# Calculation of formation energy and maximum atomic spin moment for crystals of space group Cmc2_1

For 9 crystals of space group Cmc2_1, the formation energy and maximum atomic spin moment were calculated with VASP at the PBE level. The results are given in the table.

| crystal | formation energy (eV/atom) | max. spin moment of an atom (μB) |
|---|---|---|
| Mn3Tc4B3 | −0.25 | 1.6 |
| Ca4Mn5Ge6 | −0.23 | 3.5 |
| MgCu2O3 | −1.12 | 0.6 |
| VMn5P4 | −0.52 | 2.5 |
| VCdAg4 | 0.27 | 2.7 |
| MgMnNi2Cu2 | −0.05 | 3.8 |
| VCr4SiC | −0.24 | 0.0 |
| Mn4CrGeC | −0.06 | 3.0 |
| Mn5FeAs4 | −0.14 | 3.1 |

Among the crystals listed, the formation energy is highest for VCdAg4, at 0.27 eV/atom, and lowest for MgCu2O3, at −1.12 eV/atom. The formation energy and the maximum atomic spin moment are found to rise together in most cases. Not every pair fits. For VCdAg4 the formation energy is 0.27 eV/atom and the maximum atomic spin moment is 2.7 μB. For Ca4Mn5Ge6 they are −0.23 eV/atom and 3.5 μB. The maximum atomic spin moment of VCdAg4 is smaller, although its formation energy is higher.